Using MACE-MPA-0 in MACE 0.3.16, we obtain the maximum zone-centre phonon frequency without LO shift, Debye temperature, Young's modulus and longitudinal speed of sound of 10 crystals that contain molybdenum. The table below lists the results.

```
crystal,"max. phonon at Γ, no LO shift (cm⁻¹)",elastic Debye temperature (K),Young's modulus (GPa),longitudinal speed of sound (km/s)
Ag3Ru3Mo2 (Amm2),192.5,280.23,129.1,4.5
Al2FeCo4Mo (R-3m),315.0,416.79,169.3,6.4
TaVMo (P3m1),228.8,310.40,170.2,5.3
CoPtMo6 (Pm-3),206.0,355.26,213.3,5.8
Co4Ni5Mo3 (P4/mmm),224.5,447.94,235.4,5.8
TaIr2MoSi2 (Pmn2_1),374.9,354.00,247.0,5.4
Nb2MoCN2 (P-6m2),602.1,543.14,286.3,7.5
Ta2WMoN4 (Pmm2),559.2,519.66,428.7,6.8
TaW2Mo3C6 (P3m1),618.4,563.69,433.3,7.2
W2MoSi6 (C2/m),397.0,654.28,474.2,8.0
```

In most cases, a crystal with a higher Young's modulus also has a higher maximum zone-centre phonon frequency without LO shift. An exception is CoPtMo6: its Young's modulus of 213.3 GPa is higher than that of Al2FeCo4Mo (169.3 GPa), while its maximum zone-centre phonon frequency without LO shift of 206.0 cm⁻¹ is lower than that of Al2FeCo4Mo (315.0 cm⁻¹). The maximum zone-centre phonon frequency without LO shift ranges from 192.5 cm⁻¹ for Ag3Ru3Mo2 to 618.4 cm⁻¹ for TaW2Mo3C6.